## The volume per atom and band gap of crystals that contain cadmium

The table below lists the volume per atom and band gap of 12 crystals that contain cadmium, all of which were calculated with AM05 in SIESTA 5.4.2.

```
crystal,volume per atom (Å³),band gap (eV)
ZnCd2S3 (I-4m2),23.36,1.47
NaAlCd2Te4 (I-42m),34.15,1.27
Cd4Te3Se (Cm),32.70,0.62
CsCdBr3 (cubic perovskite),34.44,0.52
Cd4Te3Se (R3m),32.72,0.45
CdAs2 (I4_122),24.76,0.40
CdHgS2 (P-4m2),24.99,0.40
MgCd3O4 (P3m1),15.43,0.22
Mg2Cd2TeS3 (Pmmm),21.13,0.00
CaCdAu2 (Heusler),20.21,0.00
Zn3CdAu4 (R-3m),16.01,0.00
Cd2SnTeS2 (Imm2),23.73,0.00
```

At 34.44 Å³, the volume per atom of CsCdBr3 is the largest in the table, whereas MgCd3O4 has the smallest volume per atom, with 15.43 Å³. Crystals with a larger volume per atom tend to have a larger band gap as well, although this is a general tendency and not a strict rule. One exception can be seen when comparing Cd4Te3Se (R3m) with ZnCd2S3. Although Cd4Te3Se (R3m) has the larger volume per atom (32.72 Å³ against 23.36 Å³), its band gap of 0.45 eV is smaller than that of ZnCd2S3, which is 1.47 eV. With a volume per atom of 34.15 Å³, NaAlCd2Te4 is very close to CsCdBr3 at 34.44 Å³, yet the band gap of NaAlCd2Te4 is 1.27 eV compared with 0.52 eV for CsCdBr3. Taking only the 5 crystals that contain tellurium, the mean volume per atom is 28.89 Å³, while for the remaining crystals it is 22.74 Å³.